Crystals that contain strontium and their elastic constant C33, Debye temperature and shear modulus

In this section we compare 17 crystals that contain strontium. With PET-MAD-S 1.6 in UPET, we calculate their elastic constant C33, Debye temperature and shear modulus, which the table lists.

| crystal | C33 (GPa) | elastic Debye temperature (K) | shear modulus (GPa) |
|---|---|---|---|
| Sr2LuVO6 (P4/mmm) | 324.2 | 506.53 | 82.2 |
| Sr3P2O8 (R-3m) | 201.7 | 461.45 | 47.8 |
| SrMoGeO6 (P312) | 118.2 | 422.66 | 44.0 |
| BaSrH4 (P4/mmm) | 66.1 | 356.17 | 28.4 |
| BaSrF4 (P4/mmm) | 114.1 | 334.31 | 32.2 |
| SrZnNF (P4/nmm) | 155.7 | 322.18 | 29.6 |
| SrCdF4 (P4/mmm) | 153.3 | 304.48 | 26.0 |
| SrCdF4 (P4/nmm) | 152.3 | 304.01 | 25.7 |
| SrInN (P4_2/mmc) | 76.6 | 299.16 | 35.2 |
| SrPdP (P6_3/mmc) | 99.4 | 289.43 | 33.6 |
| SrPbF4 (R-3m) | 111.5 | 288.16 | 29.9 |
| SrCaPt10 (P6/mmm) | 355.6 | 276.24 | 75.1 |
| NaSrSb (P-62m) | 68.7 | 245.38 | 22.7 |
| SrIn2 (P6/mmm) | 30.7 | 224.97 | 26.1 |
| SrAgSeBr (P4/nmm) | 43.1 | 173.49 | 13.3 |
| SrHg2 (P6/mmm) | 32.8 | 136.83 | 15.0 |
| CsSr2AsI2 (P-6m2) | 38.5 | 131.84 | 8.0 |

At 355.6 GPa, the elastic constant C33 of SrCaPt10 is the highest elastic constant C33 in the table. The lowest elastic constant C33 belongs to SrIn2, with 30.7 GPa. The shear modulus and the elastic constant C33 mostly rise together: a higher shear modulus usually comes with a higher elastic constant C33.

The trend breaks for SrInN and SrCdF4 (P4/mmm). Although the shear modulus of SrInN is higher (35.2 GPa, compared with 26.0 GPa for SrCdF4 (P4/mmm)), the elastic constant C33 of SrInN is lower (76.6 GPa, compared with 153.3 GPa). Averaged over the 3 crystals that contain oxygen, the elastic constant C33 is 214.7 GPa. For the remaining crystals, the mean is 107.0 GPa.